## Point defects in crystals that contain magnesium: change in volume per atom, maximum gap near the Fermi level and distance to the site's neighbours

The following change in volume per atom, maximum gap near the Fermi level and distance to the site's neighbours values were obtained from VASP calculations with r2SCAN. The set comprised 18 point defects in crystals that contain magnesium.

```
crystal,crystal structure,defect,change in volume (%),max. gap near the Fermi level (eV),mean distance to neighbours (Å)
Mg2Si,antifluorite,"P-doped, cell of 24 atoms",-1.000,0.2,2.78
Mg5Te3Se2,R-3m,"In-doped, cell of 30 atoms",1.489,0.4,2.98
MgSnAsP,I2_12_12_1,"Bi-doped, cell of 32 atoms",1.243,0.4,2.74
MgCd4Te4Se,Cm,25% Sb,-0.480,0.5,2.83
MgZnCd3Te5,R3m,"Bi-doped, cell of 30 atoms",0.574,0.7,2.87
Li2Mg2BiAs,P-4m2,12.5% Sn,-0.398,0.8,2.80
MgZnCd2O4,Pm,"Y-doped, cell of 32 atoms",2.991,0.9,2.15
MgZnO2,Pm,"Cu-doped, cell of 24 atoms",-0.250,0.9,1.98
MgSiN2,Pna2_1,"Sb-doped, cell of 32 atoms",3.659,1.0,2.40
MgGeP2,I-42d,"Sb-doped, cell of 32 atoms",2.250,1.2,2.59
MgSiAs2,I-42d,"Te-doped, cell of 32 atoms",1.880,1.3,2.73
Mg2C3,Pnnm,"Ba-doped, cell of 30 atoms",6.432,1.6,2.71
MgScSe2I,I-4m2,"Mn-doped, cell of 25 atoms",-1.304,2.0,2.49
MgCdS2O8,Amm2,12.5% N,-0.668,2.1,1.57
MgCr2O4,I4_1/amd,"Ag-doped, cell of 28 atoms",2.307,2.2,2.14
Mg2GeO4,spinel,"Se-doped, cell of 56 atoms",3.573,2.3,2.18
MgWO4,P2/c,"Te-doped, cell of 24 atoms",0.035,3.5,1.94
Mg2ZnO3,P-3m1,"Al-doped, cell of 24 atoms",1.186,3.8,2.00
```

Crystals with a larger maximum gap near the Fermi level generally had a smaller distance to the site's neighbours. Mn-doped MgScSe2I and Cu-doped MgZnO2 went against this trend. Mn-doped MgScSe2I had the larger maximum gap near the Fermi level of the two (2.0 eV against 0.9 eV), yet its distance to the site's neighbours was larger: 2.49 Å against 1.98 Å.

The 7 crystals that contain oxygen had a mean distance to the site's neighbours of 1.99 Å, the others one of 2.72 Å. The upper end of the distance to the site's neighbours range was 2.98 Å, for In-doped Mg5Te3Se2. The lower end was 1.57 Å, for MgCdS2O8 with 12.5% N.